I ran ωB97X calculations in VASP 6.6.1 for 6 crystals that contain silver and collected their mean nearest-neighbour distance and density in the table below.

\begin{tabular}{lrrr}
\hline
crystal & structure & mean nearest-neighbour distance (Å) & density (g/cm³) \\
\hline
AlAgS2 & P-4m2 & 2.351 & 3.8 \\
ZnCuAgSnS4 & I-4 & 2.398 & 4.6 \\
ZnAg2SnS4 & I-42m & 2.431 & 4.7 \\
AlAgSe2 & P-4m2 & 2.483 & 4.8 \\
AlAgTe2 & P-4m2 & 2.692 & 5.2 \\
InAgO2 & R-3m & 2.123 & 7.1 \\
\hline
\end{tabular}

No crystal in the table exceeds InAgO2 in density (7.1 g/cm³), and none falls below AlAgS2 (3.8 g/cm³). I see no clear relation between mean nearest-neighbour distance and density in this table.

Along the series AlAgS2 3.8 g/cm³, AlAgSe2 4.8 g/cm³, AlAgTe2 5.2 g/cm³, only one element changes, moving down its group, and the density rises at every step. Crystals that contain sulfur (3 of them) average 4.4 g/cm³ in density, while the remaining ones average 5.7 g/cm³.